For 10 point defects in crystals that contain silicon, the defect formation energy and maximum gap near the Fermi level were calculated with PBE in ABINIT 10.8.3 and are given in the table.

| crystal | crystal structure | defect | defect formation energy (eV) | max. gap near the Fermi level (eV) |
|---|---|---|---|---|
| SiGeSnN4 | Pm | Sn-on-Ge antisite (site 1 of 2), cell of 28 atoms | 1.159 | 1.4 |
| Si7Ge3 | Cm | Si interstitial, cell of 31 atoms | 3.656 | 0.3 |
| Si4Ge | Cm | Si interstitial, cell of 31 atoms | 3.686 | 0.5 |
| Si5GeN8 | Pm | Ge-on-Si antisite (site 2 of 5), cell of 28 atoms | 2.312 | 3.7 |
| Si3Ge3N8 | Imm2 | Si vacancy (4-fold site), cell of 27 atoms | 8.585 | 1.7 |
| Zr2SiGeO8 | I-4 | Si-on-Zr antisite (site 2 of 2), cell of 24 atoms | 5.427 | 2.8 |
| Ge2SiN4 | Cc | Ge-on-Si antisite, cell of 28 atoms | 2.198 | 2.2 |
| Zr2HfSiO8 | I-4 | O vacancy (4-fold site), cell of 23 atoms | 5.600 | 2.1 |
| ZnSiH6 | Imma | Zn vacancy, cell of 31 atoms | 2.719 | 1.4 |
| SiC | Imm2 | C vacancy, +2.25% biaxial strain in the (110) plane, cell of 31 atoms | 3.748 | 0.7 |

Sorting by maximum gap near the Fermi level gives no recognisable order in defect formation energy. The energies are for neutral defects, with the pure elements as the source and sink of atoms.